The maximum atomic spin moment and density of states near the Fermi level of 9 films with (010) faces are tabulated below. I obtained them from calculations with AM05, carried out in SIESTA. All structures used here had already been relaxed with PBEsol.

| crystal | crystal structure | film | max. spin moment of an atom (μB) | DOS within 0.2 eV of the Fermi level (states/eV per atom) |
|---|---|---|---|---|
| Fe3CoNiPd(010) | Amm2 | 3.6 Å | 2.986 | 1.1 |
| Fe5Ni(010) | Cmmm | 7.8 Å | 2.756 | 1.1 |
| FeCo(010) | P2_1/m | 7.9 Å | 2.769 | 1.0 |
| Fe2Co(010) | Fmmm | 9.9 Å | 2.711 | 0.9 |
| Mn2AsP(010) | Pmc2_1 | 11.8 Å | 3.016 | 0.6 |
| CoNi2Si3(010) | – | 10 Å, Co at the surface | 0.076 | 0.4 |
| Zr2VCN2(010) | Imm2 | 6.7 Å | 0.698 | 0.3 |
| TiVO4(010) | Cmmm | 6.5 Å | 0.951 | 0.3 |
| HfTaCrN3(010) | Imm2 | 8.7 Å | 2.398 | 0.3 |

I compared Fe3CoNiPd(010) and Mn2AsP(010): the maximum atomic spin moment is 2.986 μB for Fe3CoNiPd(010) and 3.016 μB for Mn2AsP(010), nearly equal, while the density of states near the Fermi level is 1.1 states/eV per atom for Fe3CoNiPd(010) and 0.6 states/eV per atom for Mn2AsP(010). I see a tendency for the density of states near the Fermi level to follow the maximum atomic spin moment: where the maximum atomic spin moment is larger, the density of states near the Fermi level is mostly higher too.

An example against the trend: Mn2AsP(010) has a larger maximum atomic spin moment than Fe5Ni(010), 3.016 μB compared with 2.756 μB, and still a lower density of states near the Fermi level, 0.6 states/eV per atom compared with 1.1 states/eV per atom. Crystals that contain iron (4 of them) average 1.0 states/eV per atom in density of states near the Fermi level, while the remaining ones average 0.4 states/eV per atom.